For 12 crystals that contain phosphorus we ran optB88-vdW calculations in CP2K 2026.2. The table shows the resulting mean nearest-neighbour distance and density. The mean atomic mass column is not computed by the method. It is fixed by the formula of each crystal.

```
crystal             mean nearest-neighbour distance (Å)  density (g/cm³)  mean atomic mass (u)
In4SbAs2P (Amm2)                                 2.6695              5.1                    95
In3SbAsP (Cm)                                    2.6621              5.1                    95
In4As3P (P-43m)                                  2.6430              5.1                    89
In2AsP (F-43m)                                   2.6221              4.9                    84
CaPt2P2 (I4/mmm)                                 2.5323              9.3                    98
Ca3As4P2Cl4 (P3m1)                               2.5255              3.2                    48
ZnCdSn2As2P2 (P1)                                2.5107              4.9                    78
LaRu4P12 (Im-3)                                  2.3897              5.6                    54
PdP2 (C2/c)                                      2.2763              5.4                    56
P2Se5 (Fdd2)                                     2.2073              3.7                    65
GaBP2 (P-4m2)                                    2.1302              3.7                    36
AlB7P2N6 (Pm)                                    1.5991              2.1                    16
```

If you compare pairs of crystals, the one with the higher mean atomic mass mostly also has the larger mean nearest-neighbour distance. Not every pair follows this. For P2Se5 the mean atomic mass is 65 u and the mean nearest-neighbour distance is 2.2073 Å. For Ca3As4P2Cl4 they are 48 u and 2.5255 Å. So the higher mean atomic mass here comes with the smaller mean nearest-neighbour distance. CaPt2P2 is also an exception when compared with In4As3P. Its mean atomic mass is higher, 98 u compared with 89 u, while its mean nearest-neighbour distance is smaller, 2.5323 Å compared with 2.6430 Å.

Calculations of this kind do not tell us whether all of these crystals can actually be made. Some of them exist only on paper.